Here we have 14 crystals of space group R3m that contain nitrogen, and the table gives their band gaps as we calculate them with r2SCAN in GPAW. Before these calculations, we relax the crystal structures with a different method, PBE. Unlike the other columns, the mean atomic mass follows from the formula rather than from the calculations.

```
crystal    band gap (eV)  mean atomic mass (u)
B2PN                0.51                  16.7
Al2PN               0.00                  24.7
ZnSiN2              1.01                  30.4
GaAlN2              3.15                  31.2
MgGeN2              0.39                  31.2
Ge2SiN4             2.34                  32.8
Li7AgAuN3           0.69                  33.0
ZnGeN2              0.00                  41.5
CdSiN2              0.00                  42.1
MgSnN2              0.00                  42.8
Ge2SnN4             1.07                  45.7
Ga2PN               0.00                  46.1
ZnSnN2              0.00                  53.0
HfGe2N4             1.13                  54.3
```

Compare Ge2SiN4 and Li7AgAuN3. Their mean atomic mass is nearly equal (32.8 u and 33.0 u), while their band gap is clearly apart (2.34 eV and 0.69 eV). If we plot band gap against mean atomic mass for these crystals, we get no clear pattern.